# Crystals that contain sulfur: density and mean nearest-neighbour distance

Below are the density and mean nearest-neighbour distance of 12 crystals that contain sulfur. They were calculated, not measured. The method was PET-OMat-S, and the program was UPET.

```
crystal,structure,density (g/cm³),mean nearest-neighbour distance (Å)
FeSb2S4,Pnma,5.0,2.370
Cd4TeSeS2,R3m,5.1,2.624
CdHg2TeSeS,Imm2,6.7,2.687
Pb4Se3S,P-6m2,6.3,2.985
Zn2CdHgS4,Cm,5.1,2.414
Mg5HgTe5S,Cm,4.2,2.713
VS,NiAs type,5.2,2.386
ZnCdSeS,Pm,4.8,2.453
Nb5TeSeS2,Cm,7.2,2.593
Cd2SeS,R-3m,6.3,2.795
SeS3,Im-3m,3.9,2.653
Cd4SeS3,Pm,4.8,2.583
```

Sorted by density, the table starts with SeS3 at 3.9 g/cm³. It ends with Nb5TeSeS2 at 7.2 g/cm³. The densities and the mean nearest-neighbour distances of these crystals appear unrelated.